## Calculated electron affinity and ionisation energy of films with (100) faces

Calculated values of electron affinity and ionisation energy are given below for 12 films with (100) faces. All calculations used PBE and were run in VASP.

```
crystal          crystal structure                     film  electron affinity (eV)  ionisation energy (eV)
Al2Ga3InN6(100)                  –  10 Å, In at the surface                   4.028                   5.450
Sc5AlN6(100)                  C2/m                   13.4 Å                   3.205                   3.329
SrCaH4(100)                 Pmn2_1                    9.3 Å                   1.156                   4.345
MgSnO2(100)                 P4/nmm                    6.2 Å                   3.565                   5.500
AlFeF5(100)                   Immm                    3.6 Å                   4.970                   5.546
TiWO5(100)                  Pmn2_1                    9.5 Å                   5.365                   6.583
MgSiO3(100)                   C2/m                    5.2 Å                   3.562                   6.360
Sn2SeS(100)                 Pmn2_1                    4.1 Å                   4.022                   4.902
Si4GeSn(100)                  Imm2          6.0 Å, H-capped                   3.465                   4.588
Rb2SnO2(100)            P2_12_12_1                    5.9 Å                   0.976                   2.875
Si2GeC(100)                 Pmn2_1                   10.0 Å                   4.467                   4.840
SiGe2(100)                  Pmn2_1          6.0 Å, H-capped                   3.240                   4.721
```

The data suggest that the electron affinity is generally larger for crystals with a higher ionisation energy. Compare MgSiO3(100) with Si2GeC(100): ionisation energy 6.360 eV against 4.840 eV, electron affinity 3.562 eV against 4.467 eV. Here the higher ionisation energy comes with a smaller electron affinity, contrary to the tendency. Of the crystals listed, TiWO5(100) has the largest electron affinity (5.365 eV) and Rb2SnO2(100) the smallest (0.976 eV).